**Selected crystals of space group P6_3mc: calculated band gap, formation energy and volume per atom**

The table lists the band gap, formation energy and volume per atom of 10 crystals of space group P6_3mc, calculated with LDA in SIESTA 5.4.2. Mean atomic mass: computed from the formula, independent of the calculations.

| crystal | band gap (eV) | formation energy (eV/atom) | volume per atom (Å³) | mean atomic mass (u) |
|---|---|---|---|---|
| AgSnN | 0.00 | 0.207 | 15.52 | 80.20 |
| TiTaAlC | 0.00 | −0.742 | 13.56 | 66.95 |
| NbS2 | 0.00 | −1.286 | 18.25 | 52.34 |
| PtS2 | 0.37 | −0.539 | 17.80 | 86.40 |
| Na2LiSb | 0.86 | −0.501 | 24.50 | 43.67 |
| LiSnN | 0.88 | −0.491 | 14.70 | 46.55 |
| MgSe | 2.58 | −1.273 | 25.99 | 51.64 |
| MgS | 3.35 | −1.525 | 22.41 | 28.18 |
| MgO | 3.54 | −2.922 | 11.73 | 20.15 |
| SiGeO4 | 4.19 | −2.215 | 18.86 | 27.45 |

No trend linking band gap to volume per atom is evident in the data. Replacing one element by the next heavier member of its group raises the volume per atom each time (MgO 11.73 Å³, MgS 22.41 Å³, MgSe 25.99 Å³). MgSe has the largest volume per atom in the table, 25.99 Å³. The smallest is that of MgO, 11.73 Å³.